Maximum shift of a host atom, defect formation energy and outward shift of the neighbours of selenium vacancies in crystals that contain sulfur, computed values

For 11 selenium vacancies in crystals that contain sulfur, the maximum shift of a host atom, defect formation energy and outward shift of the neighbours given here were obtained from PET-OMat-S+D3(BJ) calculations carried out with UPET.

| crystal | crystal structure | defect | max. shift of a host atom (Å) | defect formation energy (eV) | mean outward shift of neighbours (Å) |
|---|---|---|---|---|---|
| Al8Se5S3 | P3m1 | Se vacancy (site 5 of 5), cell of 47 atoms | 0.35 | 3.09 | -0.3 |
| Sn3Se4S2 | P3m1 | Se vacancy (site 4 of 4), cell of 35 atoms | 0.64 | 1.38 | 0.0 |
| Mo4Se7S | Pm | Se vacancy (site 2 of 7), cell of 23 atoms | 0.06 | 3.25 | 0.0 |
| WMo3Se2S6 | P3m1 | Se vacancy (next to 3 W), cell of 35 atoms | 0.04 | 2.97 | 0.0 |
| SnSeS | P3m1 | Se vacancy, +0.8% biaxial strain in the (0001) plane, cell of 26 atoms | 0.26 | 1.66 | 0.3 |
| Ga8Se7S | P3m1 | Se vacancy (site 7 of 7), cell of 47 atoms | 0.37 | 2.74 | -0.4 |
| WMo3Se6S2 | Cm | Se vacancy (site 5 of 6), cell of 23 atoms | 0.06 | 3.23 | 0.0 |
| Mo2Se3S | P3m1 | Se vacancy (site 3 of 3), cell of 23 atoms | 0.05 | 3.11 | 0.0 |
| W2Mo2Se7S | P3m1 | Se vacancy (site 4 of 7), cell of 35 atoms | 0.07 | 3.36 | -0.1 |
| Ga6In2Se5S3 | P3m1 | Se vacancy (site 5 of 5), cell of 47 atoms | 0.36 | 2.82 | -0.4 |
| Ga3In5Se5S3 | Cm | Se vacancy (site 4 of 5), cell of 31 atoms | 0.90 | 2.58 | 0.1 |

In general, a larger maximum shift of a host atom goes along with a lower defect formation energy in this set. The tendency does not hold for every pair. The Se vacancy in W2Mo2Se7S has the larger maximum shift of a host atom (0.07 Å against 0.04 Å for the Se vacancy in WMo3Se2S6), yet its defect formation energy of 3.36 eV is higher than that of the Se vacancy in WMo3Se2S6, at 2.97 eV. A further exception concerns the Se vacancy in Ga8Se7S and the Se vacancy in SnSeS: the Se vacancy in Ga8Se7S has the larger maximum shift of a host atom of the two, 0.37 Å against 0.26 Å, yet its defect formation energy is higher than that of the Se vacancy in SnSeS, with 2.74 eV compared with 1.66 eV. Defect energies are for neutral defects, with the atoms added or removed exchanged with the pure elements.